The formation energy and mean nearest-neighbour distance below were calculated for 8 crystals that contain zinc with r2SCAN, using the unnamed plane-wave code.

```json
[
  {"crystal": "Zr2TiZn", "structure": "P4/mmm", "formation energy (eV/atom)": -0.121, "mean nearest-neighbour distance (Å)": 2.9415},
  {"crystal": "CaZn2", "structure": "P6/mmm", "formation energy (eV/atom)": -0.285, "mean nearest-neighbour distance (Å)": 2.7679},
  {"crystal": "ZnCd5Te6", "structure": "P31m", "formation energy (eV/atom)": -0.561, "mean nearest-neighbour distance (Å)": 2.7604},
  {"crystal": "ZnAlCuBi2", "structure": "Pmmm", "formation energy (eV/atom)": 0.342, "mean nearest-neighbour distance (Å)": 2.7381},
  {"crystal": "ZnIn2O4", "structure": "spinel", "formation energy (eV/atom)": -1.756, "mean nearest-neighbour distance (Å)": 2.0690},
  {"crystal": "CaZnO2", "structure": "P3m1", "formation energy (eV/atom)": -2.237, "mean nearest-neighbour distance (Å)": 2.0402},
  {"crystal": "Zn2AlInO5", "structure": "P6_3/mmc", "formation energy (eV/atom)": -2.142, "mean nearest-neighbour distance (Å)": 1.9474},
  {"crystal": "MgZn3SiSnO8", "structure": "R3m", "formation energy (eV/atom)": -2.079, "mean nearest-neighbour distance (Å)": 1.8733}
]
```

- Formation energy and mean nearest-neighbour distance mostly rise together: a higher formation energy usually means a larger mean nearest-neighbour distance.
- ZnAlCuBi2 goes against this: its formation energy is higher than that of CaZn2 (0.342 eV/atom against -0.285 eV/atom), yet its mean nearest-neighbour distance is smaller (2.7381 Å against 2.7679 Å).
- A further exception: with -2.079 eV/atom against -2.237 eV/atom, MgZn3SiSnO8 has a higher formation energy than CaZnO2, yet a smaller mean nearest-neighbour distance (1.8733 Å against 2.0402 Å).
- Crystals that contain oxygen (4 in the table) average -2.054 eV/atom in formation energy, the rest -0.156 eV/atom.
- At 0.342 eV/atom, the formation energy of ZnAlCuBi2 is the highest in the table. At -2.237 eV/atom, that of CaZnO2 is the lowest.